### Crystals of the Cu3Au type and their calculated Debye temperature and lattice parameter a

These 12 crystals of the Cu3Au type are listed with their Debye temperature and lattice parameter a, which we calculated with PBEsol in the unnamed code.

| crystal | elastic Debye temperature (K) | a (Å) |
|---|---|---|
| MnNi3 | 525.5 | 3.5041 |
| Rh3Mo | 515.2 | 3.8101 |
| NbIr3 | 460.9 | 3.8815 |
| CuRu3 | 448.1 | 3.7351 |
| PtIr3 | 399.4 | 3.8514 |
| AlCu3 | 392.1 | 3.6320 |
| CoPt3 | 325.0 | 3.8300 |
| Cu3Pt | 322.2 | 3.6666 |
| Ti3Au | 235.8 | 4.0188 |
| LaIn3 | 231.0 | 4.7034 |
| LiCd3 | 187.9 | 4.2591 |
| LiIn3 | 168.5 | 4.4806 |

As the Debye temperature goes up, the lattice parameter a mostly goes down. The trend fails for NbIr3 and Cu3Pt. NbIr3 leads in Debye temperature, 460.9 K to 322.2 K, and yet its lattice parameter a of 3.8815 Å is larger than the 3.6666 Å of Cu3Pt. Looking at lattice parameter a, the range runs from 3.5041 Å for MnNi3 up to 4.7034 Å for LaIn3.